Using VASP with LAK, we calculated the lattice parameter a and density of states near the Fermi level of 11 crystals of space group I-4m2. Here are the numbers.

| crystal | a (Å) | DOS within 0.2 eV of the Fermi level (states/eV per atom) |
|---|---|---|
| TaGe | 5.010 | 0.51 |
| Zr2Ge2SnC | 4.086 | 0.38 |
| AlIn2Sb2N | 4.244 | 0.14 |
| In5Sb3N2 | 4.231 | 0.27 |
| TiSi | 4.867 | 0.34 |
| SiSn | 5.343 | 0.37 |
| Al5As2N3 | 3.492 | 0.07 |
| TaVO4 | 3.912 | 0.06 |
| GeSn | 5.568 | 0.42 |
| AlSb2As3 | 4.146 | 0.33 |
| GaSi | 5.008 | 0.40 |

Looking at the density of states near the Fermi level, TaGe comes out on top with 0.51 states/eV per atom, and TaVO4 comes last with 0.06 states/eV per atom. There is a tendency for a higher density of states near the Fermi level to come with a larger lattice parameter a, with some exceptions. For Zr2Ge2SnC against AlIn2Sb2N it works the other way: the higher density of states near the Fermi level belongs to Zr2Ge2SnC (0.38 states/eV per atom against 0.14 states/eV per atom), but the lattice parameter a of Zr2Ge2SnC is smaller (4.086 Å against 4.244 Å). If we take only the 3 crystals that contain nitrogen, the mean density of states near the Fermi level is 0.16 states/eV per atom. For the rest it is 0.35 states/eV per atom.